## Computed densities of states near the Fermi level for crystals of space group Pmc2_1

The following 6 crystals of space group Pmc2_1 are shown with densities of states near the Fermi level. The calculations used PBEsol and were run in Quantum ESPRESSO 7.5. The geometries come from an earlier relaxation with PBE. The mean atomic mass is fixed by the formula. It is not an output of the calculations.

```
crystal  DOS within 0.2 eV of the Fermi level (states/eV per atom)  mean atomic mass (u)
Co2SiGe                                                       0.69                  54.6
Ru2AsP                                                        0.54                  77.0
Pt2SiGe                                                       0.25                 122.7
NiPtSi2                                                       0.26                  77.5
NiPtGe2                                                       0.29                  99.8
Ni2SiGe                                                       0.30                  54.5
```

- At 0.69 states/eV per atom, the density of states near the Fermi level of Co2SiGe is the highest here. The density of states near the Fermi level of Pt2SiGe, 0.25 states/eV per atom, is the lowest.
- Where the density of states near the Fermi level is higher, the mean atomic mass is mostly lower.
- Not every pair fits. For Co2SiGe the density of states near the Fermi level is 0.69 states/eV per atom, for Ni2SiGe it is 0.30 states/eV per atom, so Co2SiGe has the higher density of states near the Fermi level. Its mean atomic mass, 54.6 u, is still higher than that of Ni2SiGe, 54.5 u.